### Calculated volume per atom and density of crystals of two elements

The table gives the volume per atom and density calculated for 7 crystals of two elements. The calculations were performed with VASP 6.6.1 at the PBE level. The mean atomic mass in the table is not a result of the calculations but follows directly from the chemical formula.

| crystal | structure | mean atomic mass (u) | volume per atom (Å³) | density (g/cm³) |
|---|---|---|---|---|
| InSb2 | R-3m | 119 | 30.9 | 6.4 |
| NiN2 | fluorite | 29 | 8.4 | 5.7 |
| Hf3F2 | Pm-3m | 115 | 18.4 | 10.3 |
| LiIn4 | P-3m1 | 93 | 25.3 | 6.1 |
| InP | wurtzite | 73 | 26.4 | 4.6 |
| FeC2 | cubic Laves | 27 | 8.1 | 5.4 |
| In5Sb | P4/mmm | 116 | 27.8 | 6.9 |

Of all entries, Hf3F2 shows the highest density (10.3 g/cm³) and InP the lowest (4.6 g/cm³). Crystals with a higher mean atomic mass tend to have a higher density as well. Contrary to this tendency, InSb2 has a higher mean atomic mass than Hf3F2 (119 u against 115 u), while its density is lower (6.4 g/cm³ against 10.3 g/cm³). The smaller density of InSb2 relative to Hf3F2 is caused by the volume per atom alone: 30.9 Å³ for InSb2 against 18.4 Å³ for Hf3F2. This more than offsets the heavier atoms of InSb2, given that the density is obtained by dividing the mean atomic mass by the volume per atom. For Hf3F2 and In5Sb, the mean atomic mass is practically identical, at 115 u and 116 u, whereas the density differs markedly, at 10.3 g/cm³ and 6.9 g/cm³.